Computed degree of spin polarisation near the Fermi level, density of states near the Fermi level and maximum atomic spin moment of selected crystals that contain manganese

Here we collect calculated degree of spin polarisation near the Fermi level, density of states near the Fermi level and maximum atomic spin moment for 17 crystals that contain manganese. The calculations used rev-vdW-DF2 and were run in VASP. All structures used here were first relaxed with PBEsol.

| crystal | degree of spin polarisation (%) | DOS within 0.2 eV of the Fermi level (states/eV per atom) | max. spin moment of an atom (μB) |
|---|---|---|---|
| ScHfMn4 (F-43m) | 39.7 | 1.24 | 0.5 |
| V2MnCo (P4/mmm) | 38.0 | 0.89 | 1.1 |
| MnAs (Pnma) | 46.0 | 0.56 | 1.7 |
| SrMn2P2 (P-3m1) | 13.5 | 0.71 | 1.8 |
| MnB (Pnma) | 28.0 | 0.62 | 1.8 |
| LaMnSi (P4/nmm) | 62.0 | 0.81 | 1.8 |
| Mn3Ni3AsP2 (P-6) | 62.9 | 0.63 | 2.3 |
| SrMn2As2 (P-3m1) | 1.1 | 0.74 | 2.3 |
| Mn4AlGa3 (Pmmm) | 27.4 | 0.49 | 2.3 |
| Mn2CuSn (Ama2) | 2.0 | 0.78 | 2.5 |
| VMnO4 (Cmmm) | 28.4 | 0.50 | 2.6 |
| MnCoNiPt (Pmmm) | 33.9 | 1.12 | 2.8 |
| SrMn2Sb2 (P-3m1) | 43.6 | 1.14 | 3.0 |
| Mn3NiN (P4/mmm) | 52.8 | 0.90 | 3.2 |
| MnGaNi2 (Heusler) | 31.2 | 0.68 | 3.2 |
| MnFeNiPt (P4mm) | 35.4 | 0.81 | 3.4 |
| MnHgTeSe (P3m1) | 44.3 | 0.28 | 4.2 |

Knowing the degree of spin polarisation near the Fermi level of a crystal in this table tells you little about its density of states near the Fermi level.

Whether all of these crystals can be made is not something these calculations show, and some of them exist only on paper.